We calculated the formation energy, band gap and volume per atom for 10 crystals of space group I4mm that contain oxygen and collected the results in the table below. The method was PBE+D3(BJ), and the program was VASP 6.6.1. The mean atomic mass depended only on the formula, so it was not part of the calculated results. Keep in mind that PBE+D3(BJ) usually gives band gaps that are smaller than the measured values.

| crystal | formation energy (eV/atom) | mean atomic mass (u) | band gap (eV) | volume per atom (Å³) |
|---|---|---|---|---|
| ZnSn7O8 | -1.3354 | 64.02 | 0.00 | 17.18 |
| Ca3NbAsO7 | -2.5258 | 33.34 | 0.00 | 13.51 |
| CuSn7O8 | -1.2451 | 63.91 | 0.00 | 17.04 |
| Ca3TaAsO7 | -2.5675 | 40.67 | 0.00 | 13.67 |
| Sn3PbO4 | -1.3244 | 78.42 | 0.24 | 18.16 |
| ZnCdSn2O4 | -1.0996 | 59.90 | 0.80 | 17.02 |
| Mg2SnPbO4 | -1.7529 | 54.81 | 1.37 | 17.22 |
| BiSb3Br4O4 | -1.2269 | 79.82 | 1.56 | 20.11 |
| CaZnSn2O4 | -1.6203 | 50.86 | 1.59 | 17.61 |
| Mg3PbO4 | -1.9994 | 43.01 | 2.65 | 16.40 |

The largest volume per atom in the table belonged to BiSb3Br4O4, with 20.11 Å³, and the smallest to Ca3NbAsO7, with 13.51 Å³. As a rule, a larger volume per atom went along with a higher mean atomic mass in this table. The rule was a tendency, and it had exceptions. The trend breaks for CaZnSn2O4 and CuSn7O8. Although the volume per atom of CaZnSn2O4 is larger (17.61 Å³, compared with 17.04 Å³ for CuSn7O8), the mean atomic mass of CaZnSn2O4 is lower (50.86 u, compared with 63.91 u). Averaged over the 3 crystals that contain calcium, the volume per atom was 14.93 Å³. Averaged over the others, it was 17.59 Å³.